**Calculated density, lattice parameter a and formation energy for crystals with the Heusler structure that contain iridium**

Using VASP with PBEsol, the density, lattice parameter a and formation energy were calculated for 13 crystals with the Heusler structure that contain iridium. The table below shows what came out. The column with the mean atomic mass is different from the others, because it depends only on the formula and not on any calculation.

```
crystal  density (g/cm³)  a (Å)  mean atomic mass (u)  formation energy (eV/atom)
FePd2Ir             13.6  6.085                115.23                       0.305
FeIr2Sn             15.5  6.214                139.75                       0.079
GaCu2Ir             12.6  5.893                 97.26                       0.016
GaFe2Ir             12.3  5.861                 93.41                      -0.006
Ga2CuIr             12.1  6.016                 98.80                      -0.214
LiZn2Ir             10.4  5.960                 82.48                      -0.316
LiIn2Ir             10.6  6.447                107.20                      -0.341
LiGa2Ir             10.3  6.016                 84.65                      -0.512
MgIr2Si             13.6  5.974                109.21                      -0.560
LiTiIr2             13.8  5.964                109.81                      -0.620
ZrZnIr2             14.6  6.271                135.26                      -0.641
Al2CoIr             10.2  5.839                 76.28                      -0.793
Al2PtIr             13.2  6.058                110.32                      -0.877
```

Among these crystals, the lattice parameter a is largest for LiIn2Ir, where it reaches 6.447 Å. It is smallest for Al2CoIr, at 5.839 Å. There is a tendency in the table: where the lattice parameter a is larger, the mean atomic mass is usually higher as well. It is a tendency, not a strict law, so some crystals may not follow it.

We can see an exception when we compare LiIn2Ir with FePd2Ir. LiIn2Ir has the larger lattice parameter a (6.447 Å against 6.085 Å), and yet its mean atomic mass of 107.20 u is lower than the 115.23 u of FePd2Ir. Looking only at the lattice parameter a, we could hardly tell LiZn2Ir (5.960 Å) from LiTiIr2 (5.964 Å). Their mean atomic mass, however, is clearly different, with 82.48 u for LiZn2Ir and 109.81 u for LiTiIr2.